Calculated density, elastic constant C33 and shear modulus for crystals that contain strontium

The density, elastic constant C33 and shear modulus of 10 crystals that contain strontium follow. They were calculated with VASP, using PBEsol.

```
crystal     structure  density (g/cm³)  C33 (GPa)  shear modulus (GPa)
BaSrHf2O6      P4/mmm             8.02        360                  106
Sr2Au2AsP       P-6m2             8.01         85                   40
SrCuPdGe2       I-4m2             7.12        132                   36
SrAl2Bi2     P6_3/mmc             5.89         65                   23
SrSe2          I4/mcm             5.08         76                   26
SrSnB2O6          R-3             4.51        120                   50
Sr2HN            R-3m             4.10         64                   32
SrLi4Se2I2     P4/mmm             3.54         34                   11
SrAl2Si2        P-3m1             2.96        103                   39
NaSr2SiI         P4mm             2.79         26                    7
```

- BaSrHf2O6 has the highest density in the table, 8.02 g/cm³. NaSr2SiI has the lowest density, 2.79 g/cm³.
- There is a positive tendency. Where the density is higher, the elastic constant C33 is mostly higher too.
- Compare SrAl2Bi2 and SrAl2Si2. The density of SrAl2Bi2 is higher: 5.89 g/cm³ against 2.96 g/cm³. But its elastic constant C33 is lower: 65 GPa against 103 GPa.
- BaSrHf2O6 and Sr2Au2AsP have nearly the same density: 8.02 g/cm³ and 8.01 g/cm³. Their elastic constant C33 differs clearly: 360 GPa and 85 GPa.